For 12 films that contain nickel, the table reports the mean nearest-neighbour distance and surface energy. All entries come from EAM calculations that we run in LAMMPS.

| crystal | crystal structure | film | mean nearest-neighbour distance (Å) | surface energy (J/m²) |
|---|---|---|---|---|
| NiAg2Pd(110) | Pmmm | 9.1 Å | 2.638 | 1.1 |
| NiPt(110) | P4/mmm | 5.7 Å | 2.551 | 2.5 |
| Al2Ni(100) | C2/m | 19.2 Å | 2.541 | 1.3 |
| FeNi2Pd(100) | I4/mmm | 5.4 Å | 2.536 | 1.7 |
| Ni5Ag2(100) | C2/m | 15.3 Å | 2.506 | 1.5 |
| CoNiCu(010) | Imm2 | 5.3 Å | 2.503 | 1.8 |
| Fe3Ni2Pt(100) | Cmmm | 7.2 Å | 2.487 | 2.1 |
| NiCu4(10-11) | R-3m | 8.6 Å | 2.480 | 2.3 |
| Al3Ni2(0001) | P-3m1 | 4.9 Å | 2.444 | 1.4 |
| Fe3Ni(010) | Cmmm | 7.8 Å | 2.431 | 1.6 |
| FeNi3(100) | Pmmn | 6.1 Å | 2.427 | 1.6 |
| Fe3Ni4(001) | C2/m | 5.8 Å | 2.417 | 1.9 |

Of all entries, NiAg2Pd(110) shows the largest mean nearest-neighbour distance, at 2.638 Å, while Fe3Ni4(001) shows the smallest mean nearest-neighbour distance, at 2.417 Å. In this set, the surface energy does not follow the mean nearest-neighbour distance in any evident way.